Maximum zone-centre phonon frequency without LO shift and volume per atom for a set of crystals of space group R-3m that contain gold

This table holds calculated maximum zone-centre phonon frequency without LO shift and volume per atom for 14 crystals of space group R-3m that contain gold. The calculations were done in UPET at the PET-OMat-S level.

```
crystal     max. phonon at Γ, no LO shift (cm⁻¹)  volume per atom (Å³)
Li4InAuGe2                                347.16                16.236
Al2In2CoAu                                334.57                19.965
CoAuSi4                                   345.83                15.278
Ga6AgAu                                   160.92                19.657
CuAuTe2                                   125.80                22.507
CuAuBr2                                   136.11                21.774
Au3Pd3Sn2                                 169.91                18.148
AuBiS2                                    230.05                22.088
AuSbO2                                    557.01                17.747
Zn4CdAu2Pd                                160.98                16.238
AuIrSe2                                   267.08                22.981
LiAl2AuPd4                                450.25                14.737
AuAsO2                                    544.96                14.887
ScAuO2                                    633.12                14.193
```

The highest maximum zone-centre phonon frequency without LO shift in the table belongs to ScAuO2, at 633.12 cm⁻¹. The lowest belongs to CuAuTe2, at 125.80 cm⁻¹. In most cases, the crystals with a larger volume per atom are those with a lower maximum zone-centre phonon frequency without LO shift.

The tendency does not hold for Al2In2CoAu and Zn4CdAu2Pd. With 19.965 Å³ against 16.238 Å³, Al2In2CoAu has the larger volume per atom, but with 334.57 cm⁻¹ against 160.98 cm⁻¹, its maximum zone-centre phonon frequency without LO shift is higher. Another such case is AuIrSe2 compared with Ga6AgAu. The volume per atom of AuIrSe2, 22.981 Å³, is larger than the 19.657 Å³ found for Ga6AgAu, yet the maximum zone-centre phonon frequency without LO shift of AuIrSe2 (267.08 cm⁻¹) is higher than that of Ga6AgAu (160.92 cm⁻¹).